A table of band gaps for crystals of space group I-4

For 12 crystals of space group I-4, the band gaps were calculated with r2SCAN in VASP 6.6.1, and the results are collected below. The crystal structures had been relaxed beforehand with a different method, PBEsol. Unlike the other columns, the mean atomic mass is not calculated but taken from the chemical formula.

| crystal | band gap (eV) | mean atomic mass (u) |
|---|---|---|
| ZrSi5N8 | 3.865 | 24.55 |
| BAsO4 | 5.101 | 24.95 |
| Zr2TiSiO8 | 3.530 | 32.20 |
| Zr2TiGeO8 | 3.598 | 35.91 |
| Zr2TiNbO8 | 0.000 | 37.60 |
| Hf2SiGeO8 | 5.184 | 48.81 |
| ZrHf2TiO8 | 3.798 | 52.01 |
| Al4GaAs5 | 1.809 | 55.23 |
| Ga4SbAsP2 | 1.133 | 67.19 |
| AlInCu2Se4 | 0.713 | 73.10 |
| AlInCu2Te4 | 0.984 | 97.41 |
| Cu2HgSnTe4 | 0.000 | 119.60 |

- If we separate the 3 crystals that contain copper from the rest, their mean band gap is 0.566 eV, compared with 3.113 eV for the rest.
- Crystals with a larger band gap tend to have a lower mean atomic mass.
- One exception is Ga4SbAsP2, which has a larger band gap than Zr2TiNbO8 (1.133 eV against 0.000 eV) but a higher mean atomic mass (67.19 u against 37.60 u).